Calculated density and formation energy for crystals of four elements

I calculated the density and formation energy of 9 crystals of four elements with rev-vdW-DF2 in VASP 6.6.1, and the table below lists the results. The mean atomic mass is determined by the formula and is not a computed result.

```
crystal       structure  density (g/cm³)  mean atomic mass (u)  formation energy (eV/atom)
TaNbW2Te8         P-6m2            8.817                138.53                     -0.2038
NbReTe2S2        Pmn2_1            7.476                 99.74                     -0.5329
BiSbTe2Se            Pm            6.904                132.98                     -0.2233
Ge3Bi2Te4Se2        R3m            6.829                118.56                     -0.1485
Sr2TaBiO6          Pmm2            6.521                 66.12                     -2.6142
NbSnSe3S           P3m1            5.874                 80.10                     -0.4960
TiVSe3S            P3m1            5.104                 61.30                     -0.9906
Ti4TeSe4S3         P3m1            4.708                 60.93                     -1.0899
CrGaS2Br2          Pmm2            4.212                 57.61                     -0.8455
```

In this set the formation energy is lowest for Sr2TaBiO6 (-2.6142 eV/atom) and highest for Ge3Bi2Te4Se2 (-0.1485 eV/atom). Crystals with a higher formation energy mostly have a higher mean atomic mass as well, though not without exceptions. Compare CrGaS2Br2 with Sr2TaBiO6: the first has the higher formation energy (-0.8455 eV/atom against -2.6142 eV/atom) and still the lower mean atomic mass (57.61 u against 66.12 u). Mean formation energy: -0.4397 eV/atom over the 5 crystals that contain tellurium, -1.2366 eV/atom over the rest.

Whether all of these crystals can be made is not something these calculations show. Some of them have only been proposed on paper.